### Defect formation energy and maximum shift of a host atom of point defects in crystals that contain oxygen

We calculated the defect formation energy and maximum shift of a host atom of 8 point defects in crystals that contain oxygen with RPBE, using SIESTA, and collected the results in the table.

| crystal | crystal structure | defect | defect formation energy (eV) | max. shift of a host atom (Å) |
|---|---|---|---|---|
| Si5P6O25 | R-3 | O vacancy (site 3 of 5), cell of 35 atoms | 4.388 | 0.41 |
| Zr3HfO8 | Amm2 | O vacancy (site 3 of 6), cell of 23 atoms | 6.024 | 0.09 |
| In5CuO8 | F-43m | In vacancy (4-fold site), cell of 27 atoms | 5.318 | 0.14 |
| Ta2O5 | Pbam | O vacancy (site 3 of 3), cell of 27 atoms | 6.154 | 0.42 |
| TaNbO5 | Pmm2 | Nb-on-Ta antisite (5-fold site), cell of 28 atoms | 0.613 | 0.01 |
| HfGeSn2O8 | Cmm2 | H interstitial, cell of 25 atoms | 0.475 | 0.32 |
| CaCdH4O4 | – | H vacancy (site 2 of 2), sheet, cell of 19 atoms | 2.783 | 0.14 |
| Sr2ZrSnO6 | I4/m | Sr vacancy, cell of 29 atoms | 8.705 | 0.29 |

Sorting by defect formation energy does not sort the crystals by maximum shift of a host atom in any clear way, so the two seem unrelated in this table. The maximum shift of a host atom ranges from 0.01 Å for the Nb-on-Ta antisite in TaNbO5 up to 0.42 Å for the O vacancy in Ta2O5.